Computed product of resistivity and mean free path and Young's modulus for crystals that contain iridium

The 13 crystals that contain iridium in the table below were treated with PBEsol in the unnamed plane-wave code, and their calculated product of resistivity and mean free path and Young's modulus are listed.

\begin{tabular}{lrr}
\hline
crystal & resistivity × mean free path (×10⁻¹⁶ Ω m²) & Young's modulus (GPa) \\
\hline
TiAl2Ir (I-4m2) & 13.2 & 189 \\
SrGa2Ir3 (P6/mmm) & 11.1 & 207 \\
NbRhIr2 (P4/mmm) & 10.9 & 503 \\
TiIrWMo (F-43m) & 10.7 & 319 \\
PtIrW2 (Pmm2) & 10.4 & 497 \\
TiIrRuW (P4mm) & 9.7 & 220 \\
TaAlNiIr (P4mm) & 9.4 & 291 \\
CuIrWMo (Pmm2) & 9.4 & 320 \\
TiAlNiIr (P4mm) & 8.8 & 206 \\
CuIr2 (I4/mcm) & 8.2 & 153 \\
Al2RhIr (P3m1) & 8.1 & 172 \\
NiIr3 (P4/mmm) & 4.8 & 492 \\
PtRhIr2 (I4/mmm) & 4.0 & 459 \\
\hline
\end{tabular}

- At 13.2 ×10⁻¹⁶ Ω m², the product of resistivity and mean free path of TiAl2Ir is the largest in the set. The smallest value, 4.0 ×10⁻¹⁶ Ω m², belongs to PtRhIr2.
- We find no evident correlation between the product of resistivity and mean free path and the Young's modulus across these crystals.
- Although their products of resistivity and mean free path are nearly equal, at 10.9 ×10⁻¹⁶ Ω m² for NbRhIr2 and 10.7 ×10⁻¹⁶ Ω m² for TiIrWMo, the two crystals differ markedly in Young's modulus: 503 GPa against 319 GPa.